### Table of density, mean nearest-neighbour distance and elastic constant C33 for crystals of space group I4/mmm

We calculated the density, mean nearest-neighbour distance and elastic constant C33 of 10 crystals of space group I4/mmm with PET-MAD-S 1.6 in UPET 0.3.1. The results are collected in the table. Mean atomic masses are obtained from the chemical formula, not from the calculations.

```
crystal   density (g/cm³)  mean nearest-neighbour distance (Å)  mean atomic mass (u)  C33 (GPa)
Sc3BN4              3.987                                 1.89                    25        601
Sc3AlN4             4.258                                 2.13                    27        441
Sc3GaN4             4.952                                 2.19                    33        376
Ti2MoN3             6.678                                 2.11                    39        569
Ti6Ta               6.390                                 2.83                    67        140
Ag5Cl4F             5.415                                 2.53                    70         73
Ba3PdO4             6.688                                 2.31                    73        122
Bi2SO2              9.050                                 2.49                    96        145
In                  7.329                                 3.30                   115         49
BaRh2Sb2            7.721                                 2.80                   117         55
```

The elastic constant C33 ranges from 49 GPa for In to 601 GPa for Sc3BN4. The elastic constant C33 and the mean nearest-neighbour distance tend to run in opposite directions: a higher elastic constant C33 usually comes with a smaller mean nearest-neighbour distance. Ti6Ta and Ag5Cl4F run against this tendency. The elastic constant C33 is 140 GPa for Ti6Ta and 73 GPa for Ag5Cl4F, but the mean nearest-neighbour distance of Ti6Ta, 2.83 Å, is larger than that of Ag5Cl4F, 2.53 Å. Crystals that contain nitrogen, 4 in this table, reach a mean elastic constant C33 of 497 GPa. The remaining crystals have a mean of 97 GPa. The elastic constant C33 decreases steadily down the group in the series Sc3BN4 601 GPa, Sc3AlN4 441 GPa, Sc3GaN4 376 GPa.